**Bulk modulus, c-axis thermal expansion coefficient at 300 K and Debye temperature in crystals that contain phosphorus**

This entry collects bulk modulus, c-axis thermal expansion coefficient at 300 K and Debye temperature for 10 crystals that contain phosphorus. None of the values is measured: I calculated all of them in VASP with PBEsol.

| crystal | structure | bulk modulus (GPa) | c-axis thermal expansion coefficient at 300 K (×10⁻⁶/K) | elastic Debye temperature (K) |
|---|---|---|---|---|
| KZnP | P6_3/mmc | 41.44 | 41 | 348.8 |
| K3P | P6_3/mmc | 15.41 | 33 | 202.6 |
| CaCd2P2 | P-3m1 | 63.72 | 20 | 326.5 |
| SrAgP | P6_3/mmc | 63.49 | 19 | 312.9 |
| K4CdP2 | R-3m | 17.70 | 9 | 200.6 |
| YPO4 | I4_1/amd | 146.79 | 5 | 563.6 |
| GaInP2 | R3m | 73.31 | 5 | 348.4 |
| Al2InAsP2 | P3m1 | 74.20 | 4 | 376.9 |
| AlBSbP | P3m1 | 91.01 | 3 | 463.1 |
| B3PN2 | I-4m2 | 274.86 | 3 | 1450.6 |

Where one crystal has a higher bulk modulus than another, its Debye temperature is usually higher too. CaCd2P2 has a higher bulk modulus than KZnP (63.72 GPa against 41.44 GPa), yet its Debye temperature is lower: 326.5 K against 348.8 K. No crystal here exceeds the Debye temperature of B3PN2, which is 1450.6 K, and none falls below that of K4CdP2, which is 200.6 K.